### Maximum atomic spin moment and maximum gap near the Fermi level in a set of point defects in crystals that contain oxygen

The following table gives the maximum atomic spin moment and maximum gap near the Fermi level for 6 point defects in crystals that contain oxygen. The values are results of LDA calculations run in GPAW. All calculations used structures that had previously been relaxed with PBE.

| crystal | crystal structure | defect | max. spin moment of an atom (μB) | max. gap near the Fermi level (eV) |
|---|---|---|---|---|
| Na3BrO | Pm-3m | 25% S | 0.183 | 2.0 |
| ZrHfO4 | P-4m2 | La-doped, cell of 24 atoms | 0.060 | 4.0 |
| Si2GeO6 | C2 | 4.17% N | 0.302 | 3.1 |
| SiO2 | P3_121 | 11.1% B | 0.153 | 5.3 |
| ZnGa2O4 | spinel | 12.5% N | 0.218 | 1.6 |
| HfSn3O8 | Pmmm | Sn vacancy (site 3 of 3), cell of 23 atoms | 0.373 | 1.5 |

The maximum gap near the Fermi level ranges from 1.5 eV for the Sn vacancy in HfSn3O8 to 5.3 eV for SiO2 with 11.1% B. As a rule, though not without exceptions, a larger maximum atomic spin moment is accompanied by a smaller maximum gap near the Fermi level. The trend does not hold for all pairs. The maximum atomic spin moment of Si2GeO6 with 4.17% N is larger than that of Na3BrO with 25% S (0.302 μB against 0.183 μB), but its maximum gap near the Fermi level is larger (3.1 eV against 2.0 eV).